# Ionisation energy, electron affinity and minimum direct gap of films that contain lanthanum

This table lists the ionisation energy, electron affinity and minimum direct gap of 13 films that contain lanthanum, which I calculated with HSE06@PBE in GPAW. Before these calculations, the crystal structures were relaxed with r2SCAN.

```
crystal          crystal structure    film  ionisation energy (eV)  electron affinity (eV)  minimum direct gap (eV)
LaHS(100)                   P4/nmm   8.1 Å                    4.56                     2.3                    2.245
NaLaTe2(10-10)                R-3m   6.6 Å                    4.67                     2.5                    2.409
LaSO(110)                     Cmce   5.4 Å                    4.66                     1.4                    3.273
LaYO3(10-10)                   R32   5.2 Å                    5.21                     1.5                    3.700
NaLaO2(11-20)                 R-3m   7.2 Å                    4.84                     1.1                    3.857
LaLuO3(010)                 P2_1/m   5.6 Å                    5.11                     1.2                    4.079
La2SO2(11-20)                P-3m1   4.0 Å                    5.28                     1.4                    4.108
CaLaAlO4(100)                 I4mm   3.7 Å                    5.76                     1.3                    4.633
LaCO(010)                     C2/m   7.9 Å                    5.42                     0.9                    4.639
LaTaSiGeO8(100)              I-4m2   6.9 Å                    8.24                     3.4                    4.891
La2O3(0001)                  P-3m1  18.1 Å                    6.58                     1.0                    5.804
LaOF(0001)                    R-3m   6.7 Å                    6.70                     0.9                    6.197
LaTaO4(010)                   P2/c   5.7 Å                    7.94                     1.6                    6.377
```

As a rule, the ionisation energy is higher where the minimum direct gap is larger, though not in every case. Against this tendency, the ionisation energy of LaOF(0001) (6.70 eV) is lower than that of LaTaSiGeO8(100) (8.24 eV), although LaOF(0001) has a larger minimum direct gap (6.197 eV against 4.891 eV). Of the crystals in the table, 3 contain sulfur. Their mean ionisation energy is 4.83 eV, while the others average 6.05 eV. Of all the crystals here, LaTaSiGeO8(100) has the highest ionisation energy (8.24 eV) and LaHS(100) the lowest ionisation energy (4.56 eV).